Calculations with LDA in GPAW 26.7.0 gave the ionisation energy, band gap and electron affinity shown here for 13 sheets that contain selenium. The crystal structures were relaxed beforehand with r2SCAN+D3(BJ).

| crystal | form | ionisation energy (eV) | band gap (eV) | electron affinity (eV) |
|---|---|---|---|---|
| Sb2TeSe2 | parallel, Se over Te | 5.277 | 0.5 | 4.782 |
| MoSe2 | 2 layers | 5.370 | 1.2 | 4.216 |
| GaSe | 4 layers | 5.430 | 1.1 | 4.367 |
| BiSbSe3 | 3 layers | 5.618 | 0.3 | 5.358 |
| Ga4TeSe3 | 2 layers | 5.643 | 1.2 | 4.470 |
| PtSeS | 4 layers | 5.736 | 0.3 | 5.460 |
| ZrHfSe4 | single layer | 5.740 | 0.4 | 5.385 |
| Bi2TeSe2 | turned 180°, Se over Te | 5.815 | 0.7 | 5.111 |
| Hf2TiSe3S3 | single layer | 5.820 | 0.2 | 5.661 |
| GeSn2Se6 | 2 layers | 5.832 | 0.3 | 5.578 |
| ZrHfSe3S | 3 layers | 5.887 | 0.4 | 5.514 |
| PtSnSe2S2 | 3 layers | 5.962 | 0.9 | 5.056 |
| ZrHfSe2S2 | 2 layers | 6.021 | 0.5 | 5.540 |

A larger band gap mostly goes with a smaller electron affinity in this set. The tendency does not hold in every case. Compare ZrHfSe2S2 and BiSbSe3: the former has the larger band gap (0.5 eV against 0.3 eV), but its electron affinity is larger (5.540 eV against 5.358 eV).